Table of distance to the site's neighbours, change in volume per atom and maximum gap near the Fermi level for point defects in crystals that contain magnesium

Each row gives one of 12 point defects in crystals that contain magnesium, with the distance to the site's neighbours, change in volume per atom and maximum gap near the Fermi level calculated with LDA in VASP 6.6.1.

| crystal | crystal structure | defect | mean distance to neighbours (Å) | change in volume (%) | max. gap near the Fermi level (eV) |
|---|---|---|---|---|---|
| MgScGaO4 | R3m | Pb-doped, cell of 28 atoms | 2.154 | 4.98 | 1.58 |
| Mg2ZnO3 | P-3m1 | Sn-doped, +1.2% biaxial strain in the (0001) plane, cell of 24 atoms | 2.285 | 3.70 | 1.20 |
| MgCdSeS | R3m | 25% Br | 2.755 | 3.64 | 1.40 |
| CaMg3O8 | R-3 | Sr-doped, cell of 48 atoms | 2.415 | 2.78 | 3.30 |
| MgZn3O4 | Amm2 | F-doped, cell of 32 atoms | 2.148 | 1.92 | 1.21 |
| MgGeN2 | Pna2_1 | 6.25% C | 2.023 | 1.08 | 2.21 |
| MgZnO2 | P3m1 | 11.1% Ga | 1.878 | 0.83 | 1.07 |
| Mg2SiSnN4 | I-4 | O-doped, cell of 32 atoms | 1.707 | 0.77 | 1.70 |
| Mg3Zn2CdO6 | P3m1 | 16.7% N | 2.106 | 0.34 | 0.49 |
| MgZn5O6 | R3 | Al-doped, cell of 48 atoms | 1.788 | 0.06 | 1.20 |
| Mg2Zn3O5 | Cm | Cu-doped, cell of 30 atoms | 1.957 | -0.19 | 0.97 |
| MgZn2O3 | P3m1 | 12.5% Ni | 1.930 | -0.40 | 0.47 |

The largest distance to the site's neighbours is found for MgCdSeS with 25% Br and the smallest for O-doped Mg2SiSnN4, with 2.755 Å and 1.707 Å. A larger change in volume per atom mostly goes with a larger distance to the site's neighbours. O-doped Mg2SiSnN4 runs against this: its change in volume per atom is larger than that of Cu-doped Mg2Zn3O5 (0.77 % against -0.19 %), yet its distance to the site's neighbours is smaller (1.707 Å against 1.957 Å). The tendency also fails for Pb-doped MgScGaO4 compared with MgCdSeS with 25% Br. Although Pb-doped MgScGaO4 has a larger change in volume per atom, 4.98 % against 3.64 %, its distance to the site's neighbours is smaller: 2.154 Å against 2.755 Å. The change in volume per atom hardly separates Sn-doped Mg2ZnO3 from MgCdSeS with 25% Br (3.70 % against 3.64 %), while the distance to the site's neighbours does (2.285 Å against 2.755 Å).